This section collects the distance to the site's neighbours and change in volume per atom of 9 point defects in crystals that contain gallium. Every value was obtained from MACE-MPA-0+D3(BJ) calculations carried out in MACE.

| crystal | crystal structure | defect | mean distance to neighbours (Å) | change in volume (%) |
|---|---|---|---|---|
| GaInN2 | P3m1 | 8.33% Si | 1.77 | −2.960 |
| GaInS3 | R32 | Si-doped, cell of 30 atoms | 2.36 | −0.760 |
| AlGa2In3P6 | P3m1 | Si-doped, cell of 36 atoms | 2.31 | −0.543 |
| GaIn3Se2S2 | P3m1 | Cl-doped, cell of 32 atoms | 2.57 | −0.448 |
| Ga4Te3S | Cm | Fe-doped, cell of 32 atoms | 2.51 | 0.025 |
| Ga2SeS | R3m | I-doped, cell of 28 atoms | 2.74 | 0.303 |
| Ga6In2Se5S3 | P3m1 | 16.7% Cd | 2.61 | 0.569 |
| GaCuSe2 | I-42d | W-doped, cell of 40 atoms | 2.44 | 0.804 |
| Ga3InTeSe3 | P3m1 | Sb-doped, cell of 32 atoms | 2.76 | 0.967 |

Of the crystals listed, Sb-doped Ga3InTeSe3 has the largest change in volume per atom (0.967 %), while the smallest change in volume per atom belongs to GaInN2 with 8.33% Si (−2.960 %). Sorting the crystals by distance to the site's neighbours reveals a general tendency for the change in volume per atom to be larger where the distance to the site's neighbours is larger.

A counterexample is provided by Cl-doped GaIn3Se2S2, whose distance to the site's neighbours of 2.57 Å is larger than the 2.44 Å of W-doped GaCuSe2, while its change in volume per atom of −0.448 % is smaller than that of W-doped GaCuSe2, which is 0.804 %. Averaged over the 5 crystals that contain selenium, the change in volume per atom is 0.439 %, compared with −1.060 % for the others.